Computed formation energy, mean nearest-neighbour distance and density for crystals of three elements

We calculate formation energy, mean nearest-neighbour distance and density for 16 crystals of three elements with MACE-MPA-0, running MACE, and list the results below.

\begin{tabular}{lrrrr}
\hline
crystal & structure & formation energy (eV/atom) & mean nearest-neighbour distance (Å) & density (g/cm³) \\
\hline
Hf2TaN3 & Cm & -1.2787 & 2.2503 & 13.96 \\
Cu4AuSn & C2 & -0.0037 & 2.6708 & 10.74 \\
AuRhSn2 & P-3m1 & -0.3543 & 2.7297 & 10.49 \\
TiNb2Re & P2/m & -0.1609 & 2.6963 & 10.38 \\
In2Ni3Cu3 & R-3m & -0.0078 & 2.5808 & 9.02 \\
Nb4CrN5 & P-6m2 & -0.8912 & 2.1995 & 7.75 \\
Nb2AlGa5 & Cmmm & -0.3333 & 2.6731 & 7.44 \\
Ti3PtSi4 & Amm2 & -0.5594 & 2.5507 & 6.57 \\
V2Zn5Al & C222 & 0.0369 & 2.6446 & 6.52 \\
Zr3HfSe8 & P4/mmm & -1.0313 & 2.8451 & 6.32 \\
LaRhSi3 & I4mm & -0.8544 & 2.5480 & 5.92 \\
Mg2Cd3O5 & Imm2 & -1.7657 & 2.0637 & 5.18 \\
MgSeO & R3m & -1.3190 & 2.1943 & 4.02 \\
Hf3GeO8 & P3 & -3.0237 & 1.8660 & 3.74 \\
TiSnO4 & P6\_3mc & -2.3113 & 1.8363 & 2.33 \\
Si3GeO8 & Fmm2 & -2.6525 & 1.6267 & 2.10 \\
\hline
\end{tabular}

Among these crystals, V2Zn5Al shows the highest formation energy (0.0369 eV/atom), while Hf3GeO8 shows the lowest (-3.0237 eV/atom). We see a general tendency for a larger mean nearest-neighbour distance to go with a higher formation energy. Zr3HfSe8 and In2Ni3Cu3 do not fit the tendency. With the larger mean nearest-neighbour distance (2.8451 Å against 2.5808 Å), Zr3HfSe8 still has the lower formation energy (-1.0313 eV/atom against -0.0078 eV/atom). Mean formation energy: -2.2144 eV/atom for the 5 crystals that contain oxygen, -0.4944 eV/atom for all others.